### Table of electronic permittivity, effective electron mass, Poisson's ratio and volume per atom for crystals of space group Imm2

Here we collect the electronic permittivity, effective electron mass, Poisson's ratio and volume per atom of 9 crystals of space group Imm2. The values come from calculations with PBEsol, run in VASP 6.6.1.

| crystal | electronic relative permittivity | electron mass (mₑ) | Poisson's ratio | volume per atom (Å³) |
|---|---|---|---|---|
| Mg3Te2Se | 5.39 | 0.175 | 0.3559 | 30.782 |
| BaSc2TiO6 | 5.11 | 3.289 | 0.3046 | 12.569 |
| SiGeSn2O8 | 4.30 | 0.235 | 0.2972 | 10.430 |
| SiGe2SnO8 | 4.25 | 0.254 | 0.2728 | 9.713 |
| MgZnAl2Ga2O8 | 3.60 | 0.301 | 0.2935 | 9.964 |
| SiSnC2O8 | 3.15 | 0.408 | 0.3381 | 11.505 |
| CsRb5O6 | 2.87 | 0.645 | 0.3414 | 22.336 |
| Mg4H3F5 | 2.46 | 0.637 | 0.2678 | 10.652 |
| Na2LiN3O6 | 2.42 | 4.061 | 0.3753 | 12.201 |

Na2LiN3O6 has the highest Poisson's ratio in the table, 0.3753. Mg4H3F5 has the lowest, 0.2678. Crystals with a larger volume per atom mostly have a higher Poisson's ratio as well. CsRb5O6 and Na2LiN3O6 go against this trend. CsRb5O6 has the larger volume per atom of the two, 22.336 Å³ against 12.201 Å³. Yet its Poisson's ratio is lower: 0.3414 against 0.3753.